**Table of elastic constant C11, density and volume per atom: crystals of three elements**

Using UPET 0.3.1, the elastic constant C11, density and volume per atom of 12 crystals of three elements were calculated with PET-OMat-S+D3(BJ). The results are set out in the table below. The column for mean atomic mass is included for comparison. It is fixed by the formula rather than obtained from the calculations.

| crystal | structure | C11 (GPa) | density (g/cm³) | volume per atom (Å³) | mean atomic mass (u) |
|---|---|---|---|---|---|
| B4AsP3 | R3m | 355 | 3.67 | 11.9 | 26.39 |
| NbGaO4 | I-4m2 | 309 | 4.99 | 12.6 | 37.77 |
| B2PN | P-6m2 | 425 | 2.14 | 12.9 | 16.65 |
| ZrSO | P2_13 | 204 | 5.01 | 15.4 | 46.43 |
| YPS4 | I-4 | 63 | 3.08 | 22.3 | 41.35 |
| LuVS4 | I4_1/amd | 125 | 4.35 | 22.5 | 59.03 |
| Sn3Se5S | P31m | 111 | 5.72 | 25.3 | 87.01 |
| Ga2SbAs | P3m1 | 101 | 5.39 | 25.9 | 84.03 |
| Ga2TeSe | P-6m2 | 79 | 5.28 | 27.2 | 86.50 |
| Al2TeSe | P-6m2 | 81 | 3.93 | 27.5 | 65.13 |
| Zn2HgTe3 | P3m1 | 70 | 6.50 | 30.4 | 119.02 |
| In2TeSe | P-6m2 | 54 | 5.60 | 32.4 | 109.05 |

On the whole, the elastic constant C11 is lower where the volume per atom is larger, though the tendency is not without exceptions. Not every pair fits, however. For Ga2SbAs and YPS4 the volume per atom is 25.9 Å³ and 22.3 Å³, and the elastic constant C11 is 101 GPa and 63 GPa, so the larger volume per atom here goes with the higher elastic constant C11. Along Al2TeSe 81 GPa, Ga2TeSe 79 GPa, In2TeSe 54 GPa, where one element moves down its group while the rest stay the same, the elastic constant C11 decreases step by step. Looking down the column for elastic constant C11, we find the highest value for B2PN (425 GPa) and the lowest for In2TeSe (54 GPa). Among the crystals listed, 3 contain phosphorus. Their elastic constant C11 averages 281 GPa, compared with 126 GPa for the others.